# Calculated defect formation energy and outward shift of the neighbours for titanium vacancies

We calculated defect formation energy and outward shift of the neighbours for 9 titanium vacancies with PET-OMat-S, using UPET. The table gives the results.

```
crystal,crystal structure,defect,defect formation energy (eV),mean outward shift of neighbours (Å)
BaSrTi2O6,P4mm,"Ti vacancy (5-fold site), cell of 29 atoms",14.048,0.161
Ti5Nb2N7,C2/m,"Ti vacancy (site 1 of 3), cell of 41 atoms",2.337,0.065
Ti2CN,R-3m,"Ti vacancy, +1.5% biaxial strain in the (0001) plane, cell of 27 atoms",5.522,0.065
HfTi3N4,P4/mmm,"Ti vacancy (site 1 of 2), cell of 31 atoms",2.813,0.075
Ti3CN2,C2/m,"Ti vacancy (site 3 of 4), cell of 35 atoms",4.876,0.050
SrTiO3,cubic perovskite,"Ti vacancy, cell of 39 atoms",14.358,0.082
TiAl,P4/mmm,"Ti vacancy, cell of 31 atoms",1.850,-0.022
HfTiN2,P4/mmm,"Ti vacancy, cell of 31 atoms",2.364,0.096
TiAl3,C2/m,"Ti vacancy, cell of 23 atoms",2.042,-0.006
```

In most cases, the outward shift of the neighbours increases as the defect formation energy does. Against this tendency, the Ti vacancy in Ti2CN has a higher defect formation energy than the Ti vacancy in HfTiN2 (5.522 eV against 2.364 eV) and still a smaller outward shift of the neighbours (0.065 Å against 0.096 Å). The outward shift of the neighbours is largest for the Ti vacancy in BaSrTi2O6, at 0.161 Å, and smallest for the Ti vacancy in TiAl, at -0.022 Å. All defects are neutral. Their energies refer to exchange of atoms with the pure elements.